### Density of states near the Fermi level and change in volume per atom of point defects in crystals that contain molybdenum

Calculated density of states near the Fermi level and change in volume per atom for 12 point defects in crystals that contain molybdenum. Method PBEsol, program unnamed.

| crystal | crystal structure | defect | DOS within 0.4 eV of the Fermi level (states/eV per atom) | change in volume (%) |
|---|---|---|---|---|
| W2MoSi4Ge2 | Cm | Al-doped, cell of 27 atoms | 0.20 | 0.53 |
| MoSi7C8 | R3m | 12.5% N | 0.22 | -0.93 |
| MoP2 | Cmc2_1 | Au-doped, cell of 36 atoms | 0.23 | 1.60 |
| V2W2MoC3N2 | Cm | 16.7% S | 0.24 | 4.23 |
| MoP | WC type | Bi-doped, cell of 36 atoms | 0.40 | 3.43 |
| WMoN2 | P3m1 | S-doped, cell of 32 atoms | 0.41 | 2.71 |
| MoN | P6_3mc | Mg-doped, cell of 48 atoms | 0.41 | -0.12 |
| BaMo6S8 | R-3 | 16.7% Bi | 0.44 | 13.52 |
| W3Mo2 | Fmmm | 16.7% Nb | 0.52 | 1.00 |
| WMo2 | C2/m | 25% Pb | 0.62 | 6.73 |
| Ta2NbWMo2 | Cmm2 | Hf-doped, cell of 24 atoms | 0.74 | 0.60 |
| HfVMo2 | P2/m | 12.5% Ta | 1.02 | 0.94 |

No clear relation between change in volume per atom and density of states near the Fermi level in this table. Of all entries, BaMo6S8 with 16.7% Bi has the largest change in volume per atom and MoSi7C8 with 12.5% N the smallest (13.52 % and -0.93 %).